For 10 crystals that contain nitrogen, the bulk modulus and elastic constant C33 were calculated with PBEsol, using VASP 6.6.1, and are summarised in the table.

```
crystal    structure  bulk modulus (GPa)  C33 (GPa)
Al2InAsN2      I-4m2              120.73     168.70
YGaN2          P-6m2              140.29     255.53
LaMgBN        P4/nmm               99.71     259.39
LuInN2      I4_1/amd              179.38     319.68
Ti2N           P-31m              214.00     372.57
ScV2BrN2       P-6m2              163.61     413.48
Ta3NbN2         P3m1              276.70     452.23
Si3Ge3N8          R3              229.08     467.98
NbMoN2        P4/mmm              347.41     710.64
MoN          WC type              378.88     782.24
```

Values of the bulk modulus range from 99.71 GPa for LaMgBN to 378.88 GPa for MoN. On the whole, the elastic constant C33 is higher where the bulk modulus is higher, although the tendency is not strict. The tendency does not hold for Al2InAsN2 compared with LaMgBN. With bulk modulus values of 120.73 GPa and 99.71 GPa, their elastic constants C33 are 168.70 GPa and 259.39 GPa, so the elastic constant C33 of Al2InAsN2 is lower.